# Maximum gap near the Fermi level and maximum atomic spin moment of point defects in crystals that contain silicon: Calculated Values

Calculated with PBEsol in ABINIT 10.8.3, the maximum gap near the Fermi level and maximum atomic spin moment of 10 point defects in crystals that contain silicon are collected in the table below.

| crystal | crystal structure | defect | max. gap near the Fermi level (eV) | max. spin moment of an atom (μB) |
|---|---|---|---|---|
| ZrHfSi2O8 | I-4m2 | Si vacancy (site 1 of 2), cell of 35 atoms | 3.8 | 0.661 |
| Si3Ge3N8 | Pm | Ge vacancy (site 3 of 3), cell of 27 atoms | 2.6 | 0.487 |
| SiO2 | rutile | 25% N | 3.6 | 0.689 |
| SiGe2SnO8 | C2 | Sb-doped, cell of 24 atoms | 1.6 | 0.239 |
| Si3GeO8 | C2/m | 4.17% N | 2.8 | 0.393 |
| LiInSi2O6 | C2/c | Al-doped, cell of 40 atoms | 3.6 | 0.281 |
| SiGeN2O | Cm | N vacancy (next to 1 Ge and 2 Si), cell of 29 atoms | 1.7 | 0.169 |
| Ge2SiN4 | Cc | N vacancy (site 2 of 4), cell of 27 atoms | 0.9 | 0.146 |
| Si5GeN8 | Pm | O-doped, cell of 28 atoms | 3.3 | 0.237 |
| Si3N4 | P31c | Sb-doped, cell of 28 atoms | 1.6 | 0.240 |

The Si vacancy in ZrHfSi2O8 has the largest maximum gap near the Fermi level, 3.8 eV, while the N vacancy in Ge2SiN4 has the smallest, 0.9 eV. In most pairs, the crystal with the larger maximum atomic spin moment also has the larger maximum gap near the Fermi level. The Ge vacancy in Si3Ge3N8 and Al-doped LiInSi2O6 run against this tendency: the Ge vacancy in Si3Ge3N8 has the larger maximum atomic spin moment (0.487 μB against 0.281 μB), yet its maximum gap near the Fermi level is smaller, 2.6 eV against 3.6 eV. Split by whether they contain nitrogen, the crystals differ in mean maximum gap near the Fermi level: 2.0 eV for those 5, 3.1 eV for the others. With almost equal maximum atomic spin moments of 0.239 μB and 0.237 μB, the crystals Sb-doped SiGe2SnO8 and O-doped Si5GeN8 still differ in maximum gap near the Fermi level, at 1.6 eV and 3.3 eV.